### Gallium-doped crystals: maximum gap near the Fermi level and substitution energy

We calculate the maximum gap near the Fermi level and substitution energy of 12 gallium-doped crystals with PBE, using GPAW, and collect the results in the table below.

```
crystal     crystal structure                      defect  max. gap near the Fermi level (eV)  substitution energy (eV)
Cs2PbCl6                Fm-3m  Ga-doped, cell of 36 atoms                               2.266                     0.100
SiGe                     Pmma  Ga-doped, cell of 32 atoms                               0.287                     0.418
SiGe2Sn3C6                 Cm  Ga-doped, cell of 36 atoms                               1.264                     0.625
Sn2SeS3                  Ima2  Ga-doped, cell of 24 atoms                               0.430                     0.630
Si                    diamond  Ga-doped, cell of 32 atoms                               0.525                     0.654
GeSnC2                   P3m1  Ga-doped, cell of 32 atoms                               1.376                     0.679
Li2ZnSnS4                 I-4  Ga-doped, cell of 32 atoms                               2.140                     0.749
ZnCd3Se2S2                 Pm  Ga-doped, cell of 32 atoms                               0.557                     0.792
CdTe              zinc blende  Ga-doped, cell of 32 atoms                               0.422                     0.952
Mg2Zn2TeS3               Amm2  Ga-doped, cell of 32 atoms                               0.558                     1.143
GeSiC2                  P-4m2  Ga-doped, cell of 32 atoms                               1.444                     1.218
VCoSi            half-Heusler  Ga-doped, cell of 24 atoms                               0.506                     1.595
```

At the top of the range for substitution energy stands Ga-doped VCoSi with 1.595 eV. At the bottom stands Ga-doped Cs2PbCl6 with 0.100 eV. Sorting by maximum gap near the Fermi level does not bring the substitution energy values into any clear order. Defect energies on this page are for neutral defects, with atoms exchanged with the pure elements.